The band gap, density, mean nearest-neighbour distance and formation energy below were calculated for 8 crystals that contain potassium with PBEsol, using GPAW.

| crystal | structure | band gap (eV) | density (g/cm³) | mean nearest-neighbour distance (Å) | formation energy (eV/atom) |
|---|---|---|---|---|---|
| K2TaNbO6 | R3m | 2.08 | 5.8 | 2.095 | −2.67 |
| KTaO3 | Cmcm | 4.13 | 4.5 | 2.023 | −2.47 |
| K2WOF4 | Cmcm | 0.55 | 4.4 | 2.134 | −2.28 |
| KScSn2O6 | P4/mmm | 1.59 | 5.5 | 2.148 | −1.92 |
| Rb2KAsCl6 | Fm-3m | 3.37 | 2.7 | 2.783 | −1.51 |
| K4PCl | P-6m2 | 0.32 | 2.0 | 3.161 | −0.73 |
| K3Cu3P2 | R-3m | 1.20 | 3.4 | 2.657 | −0.31 |
| KHgSb | P6_3mc | 0.00 | 5.2 | 3.016 | −0.30 |

By and large, the crystals with the higher formation energy are also those with the larger mean nearest-neighbour distance. Compare KTaO3 with K2TaNbO6. With −2.47 eV/atom, KTaO3 has the higher formation energy (against −2.67 eV/atom), yet its mean nearest-neighbour distance of 2.023 Å is smaller than the 2.095 Å of K2TaNbO6. Of all entries, K4PCl has the largest mean nearest-neighbour distance (3.161 Å) and KTaO3 the smallest (2.023 Å). As a rule, band gaps calculated with PBEsol fall below measured values.